**Table of formation energy, Fermi velocity and lattice parameter a for crystals of the Cu3Au type that contain iridium**

What follows is a table of formation energy, Fermi velocity and lattice parameter a for 6 crystals of the Cu3Au type that contain iridium, computed with VASP 6.6.1 at the r2SCAN level. Unlike the other columns, the mean atomic mass is not calculated in these runs. It is derived from the formula alone.

| crystal | formation energy (eV/atom) | mean Fermi velocity (×10⁵ m/s) | mean atomic mass (u) | a (Å) |
|---|---|---|---|---|
| VIr3 | -0.54 | 5.215 | 156.9 | 3.8161 |
| AlIr3 | -0.37 | 3.460 | 150.9 | 3.8375 |
| GaIr3 | -0.06 | 3.086 | 161.6 | 3.8534 |
| TiIr3 | -0.79 | 4.823 | 156.1 | 3.8575 |
| NbIr3 | -0.69 | 6.510 | 167.4 | 3.9042 |
| TaIr3 | -0.75 | 6.521 | 189.4 | 3.9049 |

The Fermi velocity ranges from 3.086 ×10⁵ m/s for GaIr3 up to 6.521 ×10⁵ m/s for TaIr3. The Fermi velocities and mean atomic masses in the table broadly rise together, so that a crystal with a higher Fermi velocity usually also has a higher mean atomic mass. One departure from this trend is TiIr3: its Fermi velocity of 4.823 ×10⁵ m/s is higher than that of GaIr3 (3.086 ×10⁵ m/s), yet its mean atomic mass, 156.1 u, is lower than the 161.6 u of GaIr3. The Fermi velocity increases throughout the series VIr3 5.215 ×10⁵ m/s, NbIr3 6.510 ×10⁵ m/s, TaIr3 6.521 ×10⁵ m/s, in which only one element changes, going down its group.